For each of 15 crystals of four elements, the table gives the mean nearest-neighbour distance and density as calculated with revTPSS in VASP.

| crystal | structure | mean nearest-neighbour distance (Å) | density (g/cm³) |
|---|---|---|---|
| ScTaPb2O6 | P4/mmm | 2.1451 | 9.1 |
| TiTaAlMo | F-43m | 2.7551 | 9.1 |
| Pb4TeSe2S | P4/mmm | 3.0206 | 8.0 |
| CdPbTeSe | R3m | 2.9681 | 7.7 |
| SrTi2PbO6 | P4/mmm | 2.1313 | 6.6 |
| BaCaRu2O6 | Amm2 | 2.1088 | 6.3 |
| Ba2ZrTiO6 | Fm-3m | 2.1935 | 6.1 |
| In4BiSbP2 | Pmm2 | 2.6735 | 5.7 |
| Na2TaNbO6 | Fm-3m | 2.1470 | 5.5 |
| Ti4P2IBr | P-6m2 | 2.5518 | 5.5 |
| TiSnSeO2 | Pmm2 | 2.1440 | 5.4 |
| TiTaAl9Mo | Fmm2 | 2.6759 | 5.1 |
| Li2TaNbO6 | Fm-3m | 2.1440 | 5.1 |
| AlGaSbN | P-6m2 | 2.3618 | 4.8 |
| Li4Mg8Ga3Ag | Pm-3m | 2.8386 | 3.1 |

No clear link between the mean nearest-neighbour distance and the density appears in these data. Pb4TeSe2S has the largest mean nearest-neighbour distance (3.0206 Å), while BaCaRu2O6 has the smallest mean nearest-neighbour distance (2.1088 Å). ScTaPb2O6 (2.1451 Å) and SrTi2PbO6 (2.1313 Å) differ little in mean nearest-neighbour distance. Their density, however, is 9.1 g/cm³ and 6.6 g/cm³ respectively.

Not all of these crystals need be makeable, as calculations of this kind do not show that, and some exist only on paper.